### Minimum direct gaps of crystals with the rock-salt structure

Listed below are the minimum direct gaps of 7 crystals with the rock-salt structure, as calculated using HSE06 and the unnamed code. The structures entering these calculations had been optimized with PBEsol. The mean atomic mass was obtained from the formula and not from the calculations.

| crystal | minimum direct gap (eV) | mean atomic mass (u) |
|---|---|---|
| MgO | 6.50 | 20.15 |
| ZnO | 3.92 | 40.69 |
| InN | 1.88 | 64.41 |
| PbTe | 1.06 | 167.40 |
| PbS | 0.70 | 119.63 |
| PbSe | 0.65 | 143.09 |
| GeTe | 0.34 | 100.11 |

In general, a larger minimum direct gap is accompanied by a lower mean atomic mass. Not all crystals follow this pattern. The minimum direct gap is larger for PbTe (1.06 eV) than for GeTe (0.34 eV), whereas the mean atomic mass of PbTe (167.40 u) is higher than that of GeTe (100.11 u).